# Computed volume per atom, formation energy and effective electron mass for crystals of four elements

For 13 crystals of four elements, the volume per atom, formation energy and effective electron mass given in the table were obtained from PBEsol calculations performed with the unnamed code.

| crystal | volume per atom (Å³) | formation energy (eV/atom) | electron mass (mₑ) |
|---|---|---|---|
| Zn6TeSe3S2 (P2) | 20.0 | -0.504 | 0.09 |
| Ga10SbAs2P7 (Pm) | 21.4 | -0.328 | 0.10 |
| Zn10TeSe3S6 (P1) | 20.9 | -0.722 | 0.13 |
| Mg7ZnTe2Se6 (Amm2) | 27.2 | -1.029 | 0.18 |
| SiGeSn2O8 (Immm) | 10.3 | -1.911 | 0.23 |
| YSc7In4N12 (I4mm) | 11.9 | -1.246 | 0.23 |
| Li2HgSiSe4 (Aem2) | 23.9 | -0.709 | 0.23 |
| LaAl2BiO6 (I-42m) | 10.7 | -2.772 | 0.30 |
| LiPSO (P3m1) | 12.7 | -0.772 | 0.33 |
| Mg3Al2SnO8 (Cm) | 10.7 | -2.633 | 0.34 |
| ZrHfTi2S8 (Pm) | 18.2 | -1.419 | 0.39 |
| LiWSbO6 (Imma) | 14.8 | -1.849 | 1.03 |
| SrMoTeO6 (P312) | 14.7 | -1.962 | 1.88 |

A lower formation energy is mostly found in crystals whose effective electron mass is larger. This trend does not hold for every pair, however. Of LiWSbO6 and LaAl2BiO6, LiWSbO6 has the larger effective electron mass (1.03 mₑ against 0.30 mₑ), yet its formation energy (-1.849 eV/atom) is higher than that of LaAl2BiO6 (-2.772 eV/atom). The 6 crystals that contain oxygen have a mean effective electron mass of 0.68 mₑ, while the remaining ones average 0.19 mₑ.

The present calculations say nothing about whether all of these crystals can be made, and some have so far been described only on paper.